Minimum direct gap, electron affinity and ionisation energy computed for films with (110) faces

Calculated quantities: minimum direct gap, electron affinity and ionisation energy. Set: 11 films with (110) faces. Method: AM05. Program: SIESTA 5.4.2.

```
crystal,crystal structure,film,minimum direct gap (eV),electron affinity (eV),ionisation energy (eV)
Ba2PtH6(110),Cmce,10.9 Å,2.13,1.37,3.47
RbNaHI(110),P4mm,6.1 Å,3.63,0.63,4.21
Sn(110),diamond,"11.8 Å, H-capped",0.26,4.13,4.38
ZrNF(110),half-Heusler,9.1 Å,2.92,1.83,4.59
CsI(110),–,"11 Å, Cs at the surface",3.89,0.91,4.80
CsRbI2(110),–,"11 Å, Rb at the surface",3.69,1.24,4.93
GaAs(110),zinc blende,4.0 Å,1.89,3.41,5.09
InN(110),zinc blende,8.9 Å,0.59,4.60,5.16
CsTlI2(110),–,"11 Å, Tl at the surface",2.82,2.76,5.56
NaBr(110),rock salt,12.6 Å,3.88,1.87,5.75
Li2ClF(110),P4/mmm,16.5 Å,6.43,0.83,7.22
```

A larger electron affinity is mostly accompanied by a smaller minimum direct gap. CsI(110) and RbNaHI(110) deviate from this tendency. CsI(110) has the larger electron affinity of the two (0.91 eV against 0.63 eV), yet its minimum direct gap is larger than that of RbNaHI(110) (3.89 eV against 3.63 eV). The comparison of NaBr(110) with Ba2PtH6(110) gives a further deviation. Although the electron affinity of NaBr(110) is larger (1.87 eV against 1.37 eV), the minimum direct gap of NaBr(110) is larger (3.88 eV against 2.13 eV). Minimum direct gap ranges from 0.26 eV for Sn(110) to 6.43 eV for Li2ClF(110).